A comparison of density, transverse speed of sound and estimated Vickers hardness among crystals that contain arsenic

This section collects the density, transverse speed of sound and estimated Vickers hardness of 11 crystals that contain arsenic. Every value was obtained from MACE-MPA-0 calculations carried out in MACE 0.3.16.

```
crystal,density (g/cm³),transverse speed of sound (km/s),estimated Vickers hardness (GPa)
Al4As3P (Pc),3.331,3.35,5.6
Al2Ga2InAs2P3 (Cm),3.997,3.08,5.7
Al2Ga4Sb2AsP3 (Cm),4.272,2.88,5.3
Al8Sb4As3P (C2),3.851,2.81,4.6
Al2Ga6As7P (P3m1),4.580,2.71,5.1
GaIn2AsP2 (Imm2),4.710,2.50,4.4
Ga2B2Sb3As (Pm),5.584,2.45,5.0
Al3Ga2Sb4As (Imm2),4.555,2.39,4.0
Al2Ga2In2SbAs5 (C2),4.801,2.35,4.0
AlGa5Sb3As3 (P3m1),5.019,2.34,4.2
AlGaIn2Sb3As (Amm2),5.061,2.04,3.2
```

- The two ends of the range in density are marked by Ga2B2Sb3As, with 5.584 g/cm³, and by Al4As3P, with 3.331 g/cm³.
- On the whole, the transverse speed of sound runs against the density, with crystals of higher density mostly showing a lower transverse speed of sound.
- Comparing GaIn2AsP2 with Al3Ga2Sb4As shows a departure from the tendency: GaIn2AsP2 has the higher density (4.710 g/cm³ versus 4.555 g/cm³) but the higher transverse speed of sound (2.50 km/s versus 2.39 km/s).
- Separating the table into the 6 crystals that contain phosphorus and the rest gives mean values of the density of 4.123 g/cm³ and 5.004 g/cm³ respectively.

These calculations do not settle whether every crystal listed can be made, and some of them have so far existed only on paper.